Below, density of states near the Fermi level and distance to the site's neighbours for 17 germanium-doped crystals that contain silicon. All of it was calculated in VASP 6.6.1 at the r2SCAN level.

<table>
<tr><th>crystal</th><th>crystal structure</th><th>defect</th><th>DOS within 0.4 eV of the Fermi level (states/eV per atom)</th><th>mean distance to neighbours (Å)</th></tr>
<tr><td>V3Si</td><td>Pm-3n</td><td>Ge-doped, cell of 32 atoms</td><td>1.18</td><td>2.654</td></tr>
<tr><td>Co3Si</td><td>P6_3/mmc</td><td>Ge-doped, cell of 24 atoms</td><td>1.09</td><td>2.459</td></tr>
<tr><td>La3Si2</td><td>P4/mbm</td><td>Ge-doped, cell of 30 atoms</td><td>0.89</td><td>2.524</td></tr>
<tr><td>AlSi2O6</td><td>C222</td><td>Ge-doped, cell of 36 atoms</td><td>0.55</td><td>1.728</td></tr>
<tr><td>MoSiAs</td><td>P4/nmm</td><td>Ge-doped, cell of 24 atoms</td><td>0.50</td><td>2.572</td></tr>
<tr><td>LaPt3Si</td><td>P4mm</td><td>Ge-doped, cell of 30 atoms</td><td>0.48</td><td>2.452</td></tr>
<tr><td>Ti2TaNbSi4</td><td>Pmmm</td><td>Ge-doped, cell of 32 atoms</td><td>0.45</td><td>2.859</td></tr>
<tr><td>PdPtSi</td><td>I-4m2</td><td>Ge-doped, cell of 24 atoms</td><td>0.41</td><td>2.515</td></tr>
<tr><td>MgCuSi</td><td>P-62m</td><td>Ge-doped, cell of 27 atoms</td><td>0.38</td><td>2.623</td></tr>
<tr><td>NbSi2</td><td>P6_422</td><td>Ge-doped, cell of 27 atoms</td><td>0.30</td><td>2.881</td></tr>
<tr><td>YIr2Si2</td><td>I4/mmm</td><td>Ge-doped, cell of 25 atoms</td><td>0.29</td><td>2.467</td></tr>
<tr><td>TaSi2</td><td>P6_222</td><td>Ge-doped, cell of 27 atoms</td><td>0.29</td><td>2.866</td></tr>
<tr><td>NiSi</td><td>Pmmn</td><td>Ge-doped, cell of 32 atoms</td><td>0.27</td><td>2.407</td></tr>
<tr><td>NiPdSi</td><td>P-62m</td><td>Ge-doped, cell of 27 atoms</td><td>0.27</td><td>2.411</td></tr>
<tr><td>NiSi2</td><td>fluorite</td><td>Ge-doped, cell of 24 atoms</td><td>0.26</td><td>2.382</td></tr>
<tr><td>Co2NiSi6</td><td>P-3m1</td><td>Ge-doped, cell of 36 atoms</td><td>0.24</td><td>2.348</td></tr>
<tr><td>HfSi2</td><td>Cmcm</td><td>Ge-doped, cell of 30 atoms</td><td>0.23</td><td>2.712</td></tr>
</table>

Looking at distance to the site's neighbours, the range runs from 1.728 Å for Ge-doped AlSi2O6 up to 2.881 Å for Ge-doped NbSi2. In this table, distance to the site's neighbours and density of states near the Fermi level show no clear relation. Ge-doped La3Si2 and Ge-doped PdPtSi match in distance to the site's neighbours, 2.524 Å to 2.515 Å, yet differ clearly in density of states near the Fermi level, 0.89 states/eV per atom to 0.41 states/eV per atom.